# Computed densities of states near the Fermi level of crystals that contain gallium

For 15 crystals that contain gallium, I calculated the densities of states near the Fermi level with PBE, using CP2K. The values are collected below. Note that the mean atomic mass column comes from the chemical formula, not from the calculations.

```
crystal              mean atomic mass (u)  DOS within 0.2 eV of the Fermi level (states/eV per atom)
Ga5AsP2N2 (R3m)                        51                                                       0.06
Ga2Tl2SbAsP2 (Pmm2)                   101                                                       0.10
Zn3Ga3Pt4 (P2/m)                      119                                                       0.37
Al3Ga2 (C2/m)                          44                                                       0.40
GaAuAsP (R3m)                          93                                                       0.40
Ga4C (Pm-3m)                           58                                                       0.45
MnGaGe (P4/nmm)                        66                                                       0.46
GaBi (P4/mmm)                         139                                                       0.48
TaGaP (P-62m)                          94                                                       0.49
LiGa2Ge (Heusler)                      55                                                       0.59
GaSi (zinc blende)                     49                                                       0.61
VGaGe2 (P6_3mc)                        66                                                       0.63
ScTaGa2Si2 (C2)                        70                                                       0.64
La2AlGa3Ni2 (Amm2)                     79                                                       0.70
Ti2Ga (P6_3/mmc)                       55                                                       1.20
```

The density of states near the Fermi level ranges from 0.06 states/eV per atom for Ga5AsP2N2 to 1.20 states/eV per atom for Ti2Ga. Within this table, knowing the mean atomic mass of a crystal tells one little about its density of states near the Fermi level. Of the crystals listed, 3 contain arsenic. Their mean density of states near the Fermi level is 0.19 states/eV per atom, while the others have a mean of 0.58 states/eV per atom.